Computed minimum direct gaps for crystals that contain magnesium

Calculations with LDA, carried out in Quantum ESPRESSO, provided the minimum direct gaps of the 11 crystals that contain magnesium given in the table. The structures used here were obtained from a previous relaxation with rev-vdW-DF2. The mean atomic mass is given for reference and is derived from the chemical formula alone.

```
crystal            mean atomic mass (u)  minimum direct gap (eV)
MgGeO2 (P4mm)                     32.23                    2.093
MgGeO2 (P4/nmm)                   32.23                    2.190
MgZn2SnO4 (Cm)                    42.22                    1.628
MgSnO2 (P4mm)                     43.75                    2.006
MgSnS2 (P4mm)                     51.78                    1.109
MgGe2Sn3O6 (P4mm)                 51.81                    1.960
MgCdSn2O4 (P4mm)                  54.77                    0.697
MgSn3O4 (Cm)                      55.55                    1.379
MgPbO2 (P4mm)                     65.88                    1.553
MgPbSeS (R3m)                     85.63                    1.608
MgGeTe3 (Pm)                      95.95                    0.252
```

Of the crystals listed, MgGeO2 (P4/nmm) has the largest minimum direct gap (2.190 eV) and MgGeTe3 the smallest minimum direct gap (0.252 eV). In general, a higher mean atomic mass is accompanied by a smaller minimum direct gap. This trend is not followed by MgPbSeS and MgSnS2. For MgPbSeS, the mean atomic mass is 85.63 u and the minimum direct gap is 1.608 eV, while for MgSnS2 they are 51.78 u and 1.109 eV. Thus the mean atomic mass of MgPbSeS is higher, but its minimum direct gap is larger. A mean minimum direct gap of 1.688 eV is obtained for the 8 crystals that contain oxygen, compared with 0.990 eV for the rest. The mean atomic mass of MgSnS2 is 51.78 u, close to the 51.81 u of MgGe2Sn3O6, whereas the minimum direct gap is 1.109 eV for MgSnS2 and 1.960 eV for MgGe2Sn3O6.